Defect formation energy and maximum gap near the Fermi level for gallium vacancies: calculated values

The table below gives the defect formation energy and maximum gap near the Fermi level of 9 gallium vacancies, as calculated with PBE+D3(BJ) in VASP.

| crystal | crystal structure | defect | defect formation energy (eV) | max. gap near the Fermi level (eV) |
|---|---|---|---|---|
| GaSe | R3m | Ga vacancy (site 2 of 2), −1% biaxial strain in the (0001) plane, cell of 27 atoms | 2.377 | 1.15 |
| Ga3InSe4 | P3m1 | Ga vacancy (site 2 of 3), cell of 31 atoms | 2.281 | 0.45 |
| Ga2SeS | P-6m2 | Ga vacancy (next to 1 Ga and 3 S), cell of 31 atoms | 3.132 | 0.49 |
| Ga4TeSe3 | P3m1 | Ga vacancy (site 3 of 4), cell of 31 atoms | 2.451 | 0.36 |
| Ga2TeSe | P3m1 | Ga vacancy (site 5 of 8), cell of 47 atoms | 2.119 | 0.50 |
| GaInSe2 | R3m | Ga vacancy, cell of 27 atoms | 1.986 | 0.73 |
| Ga8Se7S | P1 | Ga vacancy (site 7 of 8), cell of 31 atoms | 2.294 | 0.86 |
| Ga2In2Se3S | P3m1 | Ga vacancy (site 2 of 2), cell of 31 atoms | 2.300 | 0.36 |
| GaS | P6_3/mmc | Ga vacancy, cell of 31 atoms | 3.455 | 0.85 |

The Ga vacancy in Ga8Se7S and the Ga vacancy in GaS have nearly the same maximum gap near the Fermi level (0.86 eV and 0.85 eV), but clearly different defect formation energies: 2.294 eV and 3.455 eV. Within this table, the maximum gap near the Fermi level gives no clear indication of the defect formation energy.